## Calculated mean nearest-neighbour distance and density of crystals of three elements

Consider the following 16 crystals of three elements. Their mean nearest-neighbour distance and density were calculated using GPAW 26.7.0 at the r2SCAN level, and the results are given in the table.

| crystal | structure | mean nearest-neighbour distance (Å) | density (g/cm³) |
|---|---|---|---|
| GeSnO4 | I-4 | 1.786 | 3.780 |
| Ge3SnO8 | C2/m | 1.901 | 6.450 |
| Ge5SnN8 | R-3m | 1.943 | 6.737 |
| La3AlO6 | Cmc2_1 | 2.069 | 5.744 |
| LiCdF3 | cubic perovskite | 2.353 | 3.569 |
| ZnIn2S4 | I-4 | 2.381 | 4.173 |
| BaCeO3 | cubic perovskite | 2.411 | 6.121 |
| Si5Ge6Pb | P3m1 | 2.435 | 4.745 |
| BaRu2P2 | I4/mmm | 2.544 | 6.641 |
| HfVSi | P4/nmm | 2.599 | 8.934 |
| Ti2AlCu | P2_1/m | 2.626 | 5.087 |
| ZrNiSn | half-Heusler | 2.647 | 7.811 |
| Cu3Ag3Sn2 | R3m | 2.727 | 9.412 |
| CsLiS | P6_3/mmc | 2.853 | 3.405 |
| SrMgS2 | P4/mmm | 2.854 | 3.129 |
| SnPbSe2 | P4/mmm | 3.048 | 7.093 |

Looking down the mean nearest-neighbour distance column, the values run from 1.786 Å for GeSnO4 up to 3.048 Å for SnPbSe2. In this table there is no clear relation between the density and the mean nearest-neighbour distance. With densities of 6.737 g/cm³ and 6.641 g/cm³, Ge5SnN8 and BaRu2P2 are close in density. Their mean nearest-neighbour distances, however, are 1.943 Å and 2.544 Å respectively.